Density and mean nearest-neighbour distance for crystals of space group P6_3mc

Calculations with PBEsol in GPAW provided the density and mean nearest-neighbour distance for the 8 crystals of space group P6_3mc in the following table. Unlike the other columns, the mean atomic mass follows from the formula alone and was not calculated.

```
crystal   density (g/cm³)  mean atomic mass (u)  mean nearest-neighbour distance (Å)
TiSiO4              1.865                 23.32                               1.6616
ZrSiO4              2.170                 30.55                               1.6866
K2NaSb              2.453                 55.74                               3.2763
HfSiO4              3.205                 45.10                               1.6849
Zn3TeSe2            5.521                 80.28                               2.4688
NbGaC2              5.836                 46.66                               2.0235
GeC                 5.862                 42.32                               1.9806
LiCuSb              6.118                 64.08                               2.6368
```

At 3.2763 Å, the mean nearest-neighbour distance of K2NaSb is the largest in the table, while TiSiO4 has the smallest, 1.6616 Å. Crystals with a larger mean nearest-neighbour distance mostly have a higher mean atomic mass as well. Compared with Zn3TeSe2, K2NaSb has the larger mean nearest-neighbour distance (3.2763 Å against 2.4688 Å), but its mean atomic mass, 55.74 u, is lower than the 80.28 u of Zn3TeSe2. Down one group of the periodic table, the mean nearest-neighbour distance does not change in one direction throughout: TiSiO4 1.6616 Å, ZrSiO4 1.6866 Å, HfSiO4 1.6849 Å.